Computed net spin moment per atom and work function of films with (110) faces that contain iron

Below are the net spin moment per atom and work function of 12 films with (110) faces that contain iron. All values come from PBE calculations run in Quantum ESPRESSO 7.5.

| crystal | crystal structure | film | net moment per atom (μB) | work function (eV) |
|---|---|---|---|---|
| Fe(110) | bcc | 8.0 Å | 2.5 | 4.883 |
| FeCo3(110) | P4/mmm | 3.5 Å | 2.1 | 4.559 |
| FeCo4(110) | I4/mmm | 7.1 Å | 1.9 | 4.560 |
| Fe2CoAu(110) | Pmmm | 6.5 Å | 1.9 | 4.752 |
| FeCo2Pd(110) | P4mm | 7.5 Å | 1.7 | 4.605 |
| Fe2NiCu(110) | P4/mmm | 3.6 Å | 1.7 | 4.477 |
| FeCo2Ni2(110) | I4/mmm | 7.0 Å | 1.5 | 4.615 |
| Fe2Ni3(110) | I4/mmm | 7.1 Å | 1.5 | 4.614 |
| Fe2NiNO(110) | I4mm | 7.9 Å | 1.5 | 4.344 |
| AlFe(110) | CsCl type | 4.1 Å | 1.1 | 4.397 |
| Fe3C2(110) | I4/mmm | 4.0 Å | 0.9 | 4.856 |
| TiAlFe2(110) | – | 8 Å, Ti at the surface | 0.3 | 4.822 |

No consistent trend links the work function to the net spin moment per atom across these crystals. A mean work function of 4.513 eV is found for the 4 crystals that contain nickel. The other crystals average 4.679 eV. Of the crystals in the table, Fe(110) has the largest work function, at 4.883 eV, and Fe2NiNO(110) has the smallest work function, at 4.344 eV.